### A table of ionisation energy, interlayer binding energy and minimum direct gap for sheets that contain sulfur

Here we have 8 sheets that contain sulfur. For each one the table gives the ionisation energy, interlayer binding energy and minimum direct gap. These are calculated values, from PBE+D3(BJ) runs in GPAW 26.7.0.

```
crystal,form,ionisation energy (eV),binding energy of the two layers (J/m²),minimum direct gap (eV)
GaS,"turned 180°, S over Ga",6.0,0.2776,2.18
HfS2,"turned 180°, S over Hf",6.3,0.3513,2.01
WS2,"parallel, S over S",5.5,0.3554,1.91
MoS2,"turned 180°, S over Mo",5.4,0.5024,1.73
SnS2,"turned 180°, S over a deeper S",6.7,0.3008,1.69
ZrS2,"parallel, S over S",6.4,0.2684,1.66
HfSeS,"parallel, S over Se",5.7,0.2675,1.56
In2S3,"turned 180°, S over S",6.8,0.2043,1.03
```

Which crystal has the largest minimum direct gap? It is GaS, at 2.18 eV. The smallest belongs to In2S3, at 1.03 eV. Now compare interlayer binding energy and minimum direct gap. Crystals with a higher interlayer binding energy mostly have a larger minimum direct gap as well. This is a tendency, not a strict rule. Not every pair follows the trend. For MoS2 the interlayer binding energy is 0.5024 J/m² and the minimum direct gap is 1.73 eV. For GaS they are 0.2776 J/m² and 2.18 eV. So MoS2 has the higher interlayer binding energy, but its minimum direct gap is smaller.